Scope: 12 point defects in crystals that contain titanium. Quantities: distance to the site's neighbours and substitution energy. Method: MACE-MPA-0, run in MACE 0.3.16.

```json
[
  {"crystal": "ZrTiMoSi6", "crystal structure": "P2", "defect": "Na-doped, cell of 36 atoms", "mean distance to neighbours (Å)": 2.74, "substitution energy (eV)": 3.599},
  {"crystal": "HfTiSe2S2", "crystal structure": "–", "defect": "P-doped, sheet, cell of 36 atoms", "mean distance to neighbours (Å)": 2.49, "substitution energy (eV)": 1.925},
  {"crystal": "TiN", "crystal structure": "rock salt", "defect": "C-doped, cell of 32 atoms", "mean distance to neighbours (Å)": 2.10, "substitution energy (eV)": 1.394},
  {"crystal": "Ti3Ir", "crystal structure": "Pm-3n", "defect": "Pd-doped, cell of 32 atoms", "mean distance to neighbours (Å)": 2.81, "substitution energy (eV)": 0.946},
  {"crystal": "TiTaAl12Mo2", "crystal structure": "I4/mmm", "defect": "Ge-doped, cell of 32 atoms", "mean distance to neighbours (Å)": 2.76, "substitution energy (eV)": 0.866},
  {"crystal": "TiW", "crystal structure": "Cmmm", "defect": "Hf-doped, cell of 32 atoms", "mean distance to neighbours (Å)": 2.81, "substitution energy (eV)": 0.478},
  {"crystal": "ZrTiSi4", "crystal structure": "Amm2", "defect": "Al-doped, cell of 30 atoms", "mean distance to neighbours (Å)": 2.77, "substitution energy (eV)": 0.245},
  {"crystal": "TiPt3", "crystal structure": "Cu3Au type", "defect": "Ir-doped, cell of 32 atoms", "mean distance to neighbours (Å)": 2.77, "substitution energy (eV)": 0.102},
  {"crystal": "Ti2SnC", "crystal structure": "P6_3/mmc", "defect": "Ga-doped, cell of 32 atoms", "mean distance to neighbours (Å)": 3.04, "substitution energy (eV)": -0.133},
  {"crystal": "TiAl4Cu", "crystal structure": "I4/mmm", "defect": "Ni-doped, cell of 24 atoms", "mean distance to neighbours (Å)": 2.63, "substitution energy (eV)": -0.563},
  {"crystal": "HfTi5N6", "crystal structure": "C2/m", "defect": "O-doped, cell of 24 atoms", "mean distance to neighbours (Å)": 2.25, "substitution energy (eV)": -1.643},
  {"crystal": "Ti8C5", "crystal structure": "R-3m", "defect": "O-doped, cell of 52 atoms", "mean distance to neighbours (Å)": 2.19, "substitution energy (eV)": -3.928}
]
```

Sorting by distance to the site's neighbours gives no clear ordering of the substitution energy. With a distance to the site's neighbours of 2.74 Å for Na-doped ZrTiMoSi6 and 2.77 Å for Al-doped ZrTiSi4, the two are almost equal in distance to the site's neighbours. Their substitution energy, at 3.599 eV and 0.245 eV, is not.

The defects are neutral. Their energies are for atoms exchanged with the pure elements.